## Computed lattice parameter b, bulk modulus and lattice parameter c of crystals of space group P2/c

We ran r2SCAN calculations in the unnamed code on 7 crystals of space group P2/c, and the table shows the resulting lattice parameter b, bulk modulus and lattice parameter c.

```
crystal	b (Å)	bulk modulus (GPa)	c (Å)
TaInO4	5.80	190	5.168
LaTaO4	5.72	147	5.480
LaNbO4	5.71	144	5.497
ScNbO4	5.69	181	5.093
YNbO4	5.43	162	5.313
LuNbO4	5.36	167	5.246
ZnSnO3	5.22	126	5.429
```

- TaInO4 shows the highest bulk modulus in this set, 190 GPa, and ZnSnO3 the lowest, 126 GPa.
- Sorting the table by bulk modulus shows the lattice parameter c mostly falling, so crystals with a higher bulk modulus usually have a smaller lattice parameter c.
- The tendency does not hold for TaInO4 and ScNbO4. Although the bulk modulus of TaInO4 is higher (190 GPa against 181 GPa), its lattice parameter c is larger than that of ScNbO4 (5.168 Å against 5.093 Å).
- The series ScNbO4 181 GPa, YNbO4 162 GPa, LaNbO4 144 GPa replaces one element by the next heavier one in its group, and the bulk modulus decreases each time.